How crystals of space group C2 differ in band gaps

Here are 15 crystals of space group C2, with their band gaps as calculated with PBE0@PBE using GPAW. The atoms sit where a prior relaxation with PBE placed them. The mean atomic mass is not a result of the calculations. It follows directly from the chemical formula.

```
crystal,band gap (eV),mean atomic mass (u)
TaNbN2,1.74,75.47
Al2Ga4As3P2N,1.78,52.80
Al6SbAs2P3,2.29,43.87
Zr3SiGe2N8,3.51,39.93
Zr3Si3N8,3.57,33.57
Al3BiAs2O12,4.24,35.10
Sn2CO6,4.27,38.38
Li4TaSbO6,4.69,35.54
Ge2SnO6,5.01,40.00
LiGaAs2O7,5.13,30.77
SiGe2SnO8,5.39,35.00
Ge2CO6,6.02,28.14
LaYTa2O8,6.67,59.81
SiO2,8.24,20.03
Si2CO6,8.72,18.24
```

Si2CO6 tops the list for band gap with 8.72 eV, while TaNbN2 comes last with 1.74 eV. As a rule, the mean atomic mass falls as the band gap rises in this table. The tendency has exceptions, among them LaYTa2O8 and Zr3Si3N8. Although the band gap of LaYTa2O8 is larger, at 6.67 eV against 3.57 eV, its mean atomic mass is higher: 59.81 u against 33.57 u.